Each row holds one of 7 films that contain aluminium, with its band gap and electron affinity as calculated by PBEsol in VASP 6.6.1.

| crystal | crystal structure | film | band gap (eV) | electron affinity (eV) |
|---|---|---|---|---|
| Al3AsN2(11-20) | P3m1 | 4.9 Å | 0.396 | 4.27 |
| AlGaInBiSb4(100) | I-4 | 12.8 Å | 0.570 | 4.31 |
| CaAlAs(11-20) | P3m1 | 4.0 Å | 0.631 | 3.16 |
| AlIn5As6(010) | Cm | 12.8 Å | 0.741 | 4.21 |
| AlIn2Sb2As(11-20) | P3m1 | 4.4 Å | 1.335 | 3.76 |
| Al2GaIn2As5(010) | Cm | 4.1 Å | 1.645 | 3.70 |
| Sc2AlGa3N6(10-10) | P31m | 14.8 Å | 2.018 | 2.21 |

The data show a tendency for the band gap to fall as the electron affinity rises, so crystals with a larger electron affinity mostly show a smaller band gap. AlIn2Sb2As(11-20) and CaAlAs(11-20) run against this tendency: AlIn2Sb2As(11-20) has the larger electron affinity (3.76 eV against 3.16 eV), yet its band gap is larger (1.335 eV against 0.631 eV). The table's largest band gap belongs to Sc2AlGa3N6(10-10) (2.018 eV), its smallest to Al3AsN2(11-20) (0.396 eV).